Computed values of substitution energy and distance to the site's neighbours for point defects in crystals that contain copper

Listed below are 12 point defects in crystals that contain copper with their substitution energy and distance to the site's neighbours. The values were calculated in GPAW 26.7.0 at the PBEsol level.

| crystal | crystal structure | defect | substitution energy (eV) | mean distance to neighbours (Å) |
|---|---|---|---|---|
| TiAl4Cu | I4/mmm | Si-doped, cell of 24 atoms | −0.659 | 2.6332 |
| AlCuTe2 | R-3m | Cd-doped, cell of 28 atoms | −0.398 | 2.9105 |
| Cu2SeBr | R3m | Cl-doped, cell of 28 atoms | −0.142 | 2.3633 |
| Al5Cu | P-3m1 | Ag-doped, cell of 24 atoms | 0.178 | 2.7525 |
| ZrCuSi2 | P4/nmm | Li-doped, cell of 32 atoms | 0.300 | 2.5041 |
| NiCuSi | half-Heusler | Au-doped, cell of 24 atoms | 0.394 | 2.4330 |
| InCuSe2 | I-42d | Au-doped, cell of 32 atoms | 0.652 | 2.5726 |
| Cu3AgI4 | P-43m | Cd-doped, cell of 32 atoms | 0.962 | 2.9671 |
| La2CuSi3 | P-6m2 | Sr-doped, cell of 24 atoms | 1.123 | 3.2227 |
| CuBS2 | I-42d | Si-doped, cell of 32 atoms | 1.662 | 2.1609 |
| Al2CuS4 | – | Sn-doped, sheet, cell of 28 atoms | 2.121 | 2.5907 |
| NbCu3Se4 | P-43m | Re-doped, cell of 32 atoms | 3.688 | 2.4016 |

Within this table, no clear connection was found between the substitution energy of a crystal and its distance to the site's neighbours. The substitution energy ranged from −0.659 eV for Si-doped TiAl4Cu to 3.688 eV for Re-doped NbCu3Se4.